Mean nearest-neighbour distance and density of states near the Fermi level across sheets that contain tellurium

Here we give calculated mean nearest-neighbour distance and density of states near the Fermi level for 21 sheets that contain tellurium. All values come from PBE+D3(BJ) runs in VASP.

| crystal | form | mean nearest-neighbour distance (Å) | DOS within 0.2 eV of the Fermi level (states/eV per atom) |
|---|---|---|---|
| Ce2TeI2 | 2 layers | 3.146 | 2.59 |
| VMn2SbTe5 | single layer | 2.821 | 0.65 |
| Ni2TeS | 4 layers | 2.318 | 0.59 |
| NbSbTe4 | 2 layers | 2.880 | 0.54 |
| Pt2TeS | 4 layers | 2.467 | 0.52 |
| HfTaTe2Se2 | 2 layers | 2.683 | 0.49 |
| SiTe2 | parallel, Te over a deeper Te | 2.709 | 0.47 |
| VFeTe2S2 | single layer | 2.393 | 0.46 |
| TiTeSe | 3 layers | 2.609 | 0.42 |
| SrHfTe6 | single layer | 3.064 | 0.35 |
| In2Te3 | 3 layers | 2.942 | 0.32 |
| W2Mo2Te7S | single layer | 2.661 | 0.30 |
| WTeS | 2 layers | 2.506 | 0.27 |
| Pt3Te2Se4 | single layer | 2.579 | 0.27 |
| MoTe2 | single layer | 2.731 | 0.26 |
| HfTeS | single layer | 2.664 | 0.23 |
| W4Te7Se | 2 layers | 2.721 | 0.22 |
| WMoTe4 | single layer | 2.741 | 0.19 |
| Hf2Te2SeS | 2 layers | 2.668 | 0.19 |
| Hf4Te4SeS3 | 2 layers | 2.659 | 0.18 |
| AlInTeSe2 | single layer | 2.621 | 0.12 |

Comparing mean nearest-neighbour distance with density of states near the Fermi level across the table reveals no clear pattern. In this set, the mean nearest-neighbour distance is largest for Ce2TeI2 (3.146 Å) and smallest for Ni2TeS (2.318 Å).